**Crystals that contain oxygen: minimum optical phonon frequency and maximum zone-centre phonon frequency without LO shift**

Listed here are 11 crystals that contain oxygen together with their minimum optical phonon frequency and maximum zone-centre phonon frequency without LO shift, each obtained from a PBEsol calculation in VASP 6.6.1.

| crystal | min. optical phonon at Γ (cm⁻¹) | max. phonon at Γ, no LO shift (cm⁻¹) |
|---|---|---|
| NbRuO4 (Cmmm) | -186.15 | 687.03 |
| NaSbO3 (Cmcm) | -104.13 | 803.87 |
| GeO2 (P6_322) | -95.11 | 1054.99 |
| Ag4I2O (I4/mmm) | -40.37 | 432.41 |
| TaNbV2O10 (P4) | 21.15 | 985.87 |
| ScGaO3 (P6_3/mmc) | 71.36 | 720.26 |
| HfSiGe2O8 (Pmmm) | 90.43 | 904.99 |
| Zr3TiO8 (I-42m) | 97.84 | 728.84 |
| LaFeO3 (cubic perovskite) | 110.94 | 652.24 |
| AlSbO4 (I-4) | 121.60 | 887.95 |
| PtO (P4_2/mmc) | 135.77 | 643.29 |

The maximum zone-centre phonon frequency without LO shift ranges from 432.41 cm⁻¹ for Ag4I2O to 1054.99 cm⁻¹ for GeO2. For the crystals listed, the minimum optical phonon frequency and the maximum zone-centre phonon frequency without LO shift appear to be unrelated in any clear way. Following the usual convention, an imaginary phonon frequency is reported here with a negative sign. A structure with such a frequency is not stable in the form used for the calculation.